### Calculated density and lattice parameter b of crystals of space group Pm that contain nitrogen

Calculations with PET-OMat-S+D3(BJ) in UPET gave the density and lattice parameter b of 12 crystals of space group Pm that contain nitrogen, which the table reports.

| crystal | density (g/cm³) | b (Å) |
|---|---|---|
| V3Al3N8 | 3.5 | 3.19 |
| Nb3Al3N8 | 4.1 | 3.33 |
| Si4GeSnN8 | 4.2 | 3.02 |
| Si2Ge3SnN8 | 4.8 | 3.08 |
| ZrHfSi2Ge2N8 | 5.3 | 3.13 |
| Ge3Sn3N8 | 5.7 | 3.25 |
| GeSn2N4 | 5.8 | 3.31 |
| GeSn5N8 | 5.9 | 3.38 |
| Ta3Al3N8 | 6.6 | 3.33 |
| Hf2GeN4 | 7.8 | 3.37 |
| Hf4GeSnN8 | 8.0 | 3.46 |
| Hf5GeN8 | 8.4 | 3.48 |

In most cases, a higher density goes with a larger lattice parameter b. The tendency does not hold for ZrHfSi2Ge2N8 compared with Nb3Al3N8. Although the density of ZrHfSi2Ge2N8 is higher, at 5.3 g/cm³ against 4.1 g/cm³, its lattice parameter b of 3.13 Å is smaller than the 3.33 Å of Nb3Al3N8. Of all entries, Hf5GeN8 has the highest density (8.4 g/cm³) and V3Al3N8 the lowest density (3.5 g/cm³).